**Results for point defects in crystals that contain tin: distance to the site's neighbours and change in volume per atom**

In the table below are the distance to the site's neighbours and change in volume per atom of 12 point defects in crystals that contain tin. These values were not taken from elsewhere but calculated by us with CHGNet 0.3.0+D3(BJ) in the chgnet package.

```
crystal	crystal structure	defect	mean distance to neighbours (Å)	change in volume (%)
SiGe2Sn3N8	C2/m	In-doped, cell of 28 atoms	2.201	-0.25
SrSnS3	Pnma	25% In	2.634	0.14
TiSnS4	P-3m1	25% As	2.562	-1.82
Cu2ZnSnS4	I-4	Bi-doped, cell of 40 atoms	2.641	0.94
Sn3Se4S2	P-3m1	P-doped, cell of 36 atoms	2.593	-0.24
SnSeS	C2/m	25% Nb	2.560	-3.55
Sn4Se5S3	Cm	Cl-doped, cell of 24 atoms	2.755	1.08
ZrSnS4	P3m1	25% Sb	2.970	4.65
Sn2SeS3	Cm	8.33% Cl	2.774	0.76
ZnSnN2	R3m	Cu-doped, cell of 28 atoms	2.041	-0.63
HfSnSe3S	P3m1	As-doped, cell of 24 atoms	2.686	0.39
Cd2SnO4	Pbam	Ag-doped, cell of 28 atoms	2.413	-0.27
```

The largest distance to the site's neighbours in the table belongs to ZrSnS4 with 25% Sb (2.970 Å), and the smallest to Cu-doped ZnSnN2 (2.041 Å). In most cases, the crystals whose change in volume per atom is larger are also those whose distance to the site's neighbours is larger. The comparison between In-doped SiGe2Sn3N8 and TiSnS4 with 25% As runs the other way. Although the change in volume per atom of In-doped SiGe2Sn3N8 is larger, at -0.25 % against -1.82 %, its distance to the site's neighbours is smaller, at 2.201 Å against 2.562 Å. For the rest of the table the mean distance to the site's neighbours is 2.218 Å, whereas for the 9 crystals that contain sulfur it is 2.686 Å.